**A table of crystals that contain lead with their minimum direct gaps**

Calculations with HSE06 in the unnamed code supply the minimum direct gaps of 14 crystals that contain lead, and these values make up the table below. The crystal structures used here had previously been relaxed with PBEsol. The mean atomic mass in the table is not a result of the calculations. It follows directly from the chemical formula.

```
crystal                    minimum direct gap (eV)  mean atomic mass (u)
ScTaPb2O6 (Pmm2)                             3.797                    74
ScNbPb2O6 (Amm2)                             3.747                    65
CsPbF3 (cubic perovskite)                    3.705                    79
Cs2GePbI6 (Fm-3m)                            1.185                   131
Cs2GePbCl6 (Fm-3m)                           1.901                    76
MgPb3Te2Se2 (R3m)                            1.018                   132
PbS (rock salt)                              0.702                   120
CsRbPb2I6 (Pmn2_1)                           3.200                   139
ZrTi2Pb3O9 (P4mm)                            3.367                    64
HfTiPb2O6 (Pmm2)                             3.660                    74
ZrSn2Pb3O9 (P4mm)                            3.897                    73
CdPbSeS (R3m)                                2.003                   108
HgPb2Cl6 (I4/mmm)                            3.121                    92
Cs2PbS3 (Cmcm)                               1.296                    95
```

- A higher mean atomic mass is generally accompanied by a smaller minimum direct gap in this table.
- One exception is CsRbPb2I6. Its mean atomic mass of 139 u exceeds the 95 u of Cs2PbS3, while its minimum direct gap, at 3.200 eV, is larger than that of Cs2PbS3, at 1.296 eV.
- For the 5 crystals that contain oxygen, the mean minimum direct gap amounts to 3.694 eV, compared with 2.015 eV for the remainder of the table.